The table below gives the formation energy and minimum direct gap of 9 crystals that contain calcium, calculated with r2SCAN in the unnamed code.

```
crystal        structure  formation energy (eV/atom)  minimum direct gap (eV)
CaF2            fluorite                      −4.245                    8.293
CaF2                Pnma                      −4.211                    8.727
CaF2                Pnnm                      −4.162                    7.599
CaZrAl2O6            R32                      −3.355                    4.266
Ca2Hf2S3O3          Fmm2                      −2.784                    2.063
Ca2Zr2S3O3          Fmm2                      −2.760                    1.778
Ca2Ti2S3O3          Fmm2                      −2.570                    0.921
CaCdO2            P4/nmm                      −2.248                    2.217
Ca2C        antifluorite                       0.188                    0.413
```

The highest formation energy in the table belongs to Ca2C, at 0.188 eV/atom, and the lowest to CaF2 (fluorite), at −4.245 eV/atom. The minimum direct gaps and formation energies broadly run in opposite directions: crystals with a larger minimum direct gap mostly show a lower formation energy.

CaCdO2 is an exception: its minimum direct gap is larger than that of Ca2Zr2S3O3 (2.217 eV against 1.778 eV), yet its formation energy is higher (−2.248 eV/atom against −2.760 eV/atom). The 3 crystals that contain fluorine have a mean formation energy of −4.206 eV/atom, against −2.255 eV/atom for the rest. The formation energy drops with every step down the group, as the series Ca2Ti2S3O3 −2.570 eV/atom, Ca2Zr2S3O3 −2.760 eV/atom, Ca2Hf2S3O3 −2.784 eV/atom shows.

These results say nothing about whether each crystal can be synthesised, and some of the structures exist only in theory.